On the maximum zone-centre phonon frequency without LO shift, minimum optical phonon frequency and volume per atom of crystals that contain arsenic

This section turns to 11 crystals that contain arsenic, whose maximum zone-centre phonon frequency without LO shift, minimum optical phonon frequency and volume per atom were computed with optB88-vdW as implemented in SIESTA and are listed in the table that follows. Whereas the other quantities were calculated, the mean atomic mass is obtained directly from the formula of each crystal.

```
crystal,structure,"max. phonon at Γ, no LO shift (cm⁻¹)",min. optical phonon at Γ (cm⁻¹),mean atomic mass (u),volume per atom (Å³)
Bi3As,Cm,151.3,33,175.47,33.3
NaSrAs,half-Heusler,178.2,156,61.84,30.9
Cd2AsBr,R3m,207.2,28,94.91,30.8
Cd2AsCl,R3m,205.2,21,83.80,29.0
In2AsP,P-4m2,300.6,46,83.88,28.4
AlGa2SbAs2,I-4m2,344.6,57,73.01,26.1
GaInAsP,P3m1,308.8,53,72.61,25.5
Al4As3P,Amm2,392.1,72,45.46,23.2
NaAs,P4/mmm,223.4,143,48.96,20.8
GaBAsP,R3m,695.0,99,46.61,17.8
Li2PbAsN,P4/mmm,527.7,-52,62.00,17.1
```

In most cases, a crystal whose volume per atom is larger than that of another has the lower maximum zone-centre phonon frequency without LO shift of the two, though some pairs depart from this pattern. An exception can be seen in AlGa2SbAs2 compared with NaAs, since AlGa2SbAs2 has a larger volume per atom (26.1 Å³ as opposed to 20.8 Å³) but a higher maximum zone-centre phonon frequency without LO shift (344.6 cm⁻¹ as opposed to 223.4 cm⁻¹). Within this set, Bi3As has the largest volume per atom, at 33.3 Å³, whereas Li2PbAsN has the smallest volume per atom, at 17.1 Å³. The phonon frequencies listed in the table follow the usual convention, by which an imaginary frequency is given as a negative number, and the presence of such a mode means that the structure is unstable in this form.